Calculated density and mean nearest-neighbour distance of crystals of four elements

The table lists the density and mean nearest-neighbour distance of 13 crystals of four elements, calculated with SevenNet-l3i5 in SevenNet.

```
crystal,density (g/cm³),mean nearest-neighbour distance (Å)
MnFe2Ni6Pt3 (Pmm2),12.3,2.56
ZrHf2Pb3O9 (P4/mmm),9.2,2.25
BaSr3Mn4O12 (P-6m2),5.3,2.10
Zr2HfGeO8 (P2/m),6.3,2.03
Sr3Fe2NiO6 (P4/mmm),5.1,2.18
ScVSi2O8 (I-4m2),3.7,1.71
SiGe2PbO8 (C2),4.3,1.74
MgCdS2O8 (Amm2),3.6,1.59
YScAl2O6 (I-42m),4.7,1.96
BaHfO2F2 (R3m),7.2,2.21
Ni3Pd3Si2Ge (P-6),8.8,2.40
Mg2CrMoO8 (Amm2),3.4,1.78
GaIn2SbAs2 (P3m1),5.3,2.63
```

- The table shows a tendency for density and mean nearest-neighbour distance to increase together: where the density is higher, the mean nearest-neighbour distance is mostly larger.
- ZrHf2Pb3O9 and GaIn2SbAs2 run against this tendency. The density of ZrHf2Pb3O9 is higher (9.2 g/cm³ against 5.3 g/cm³), yet its mean nearest-neighbour distance is smaller (2.25 Å against 2.63 Å).
- Zr2HfGeO8 and Sr3Fe2NiO6 also do not follow the trend. The density is higher for Zr2HfGeO8 (6.3 g/cm³) than for Sr3Fe2NiO6 (5.1 g/cm³), while the mean nearest-neighbour distance of Zr2HfGeO8 (2.03 Å) is smaller than that of Sr3Fe2NiO6 (2.18 Å).
- In terms of mean nearest-neighbour distance, GaIn2SbAs2 (2.63 Å) and MgCdS2O8 (1.59 Å) mark the two ends of the range.